## Shear modulus, Debye temperature and longitudinal speed of sound, crystals of space group Amm2

10 crystals of space group Amm2 with their shear modulus, Debye temperature and longitudinal speed of sound, calculated with SevenNet-l3i5 in SevenNet 0.13.0. Whether each of these crystals can be made is not shown by such calculations, and some are known only on paper.

| crystal | shear modulus (GPa) | elastic Debye temperature (K) | longitudinal speed of sound (km/s) |
|---|---|---|---|
| Zn2Cd2Te2SeS | 16.70 | 195 | 3.6 |
| ZnCd2HgS4 | 16.44 | 205 | 3.9 |
| Ca2Ir2S5O | 17.09 | 219 | 4.0 |
| Sc2AlGaAs4 | 6.61 | 150 | 4.0 |
| Y3BiSe2O4 | 18.37 | 218 | 4.1 |
| NiPd3Pt2Si3 | 37.45 | 256 | 4.7 |
| Y2AlFe2Sb | 39.04 | 312 | 4.9 |
| CaTaNb2O6 | 40.50 | 358 | 5.4 |
| Ba2SrZr3O9 | 61.41 | 442 | 6.3 |
| K2NbSbO6 | 90.41 | 600 | 7.2 |

Of all entries, K2NbSbO6 has the highest longitudinal speed of sound and Zn2Cd2Te2SeS the lowest longitudinal speed of sound, with 7.2 km/s and 3.6 km/s. On the whole, the higher the longitudinal speed of sound, the higher the shear modulus. An exception is Sc2AlGaAs4: its longitudinal speed of sound is higher than that of Zn2Cd2Te2SeS (4.0 km/s against 3.6 km/s), yet its shear modulus is lower (6.61 GPa against 16.70 GPa). For the 3 crystals that contain sulfur, the mean longitudinal speed of sound is 3.8 km/s, compared with 5.2 km/s for the rest.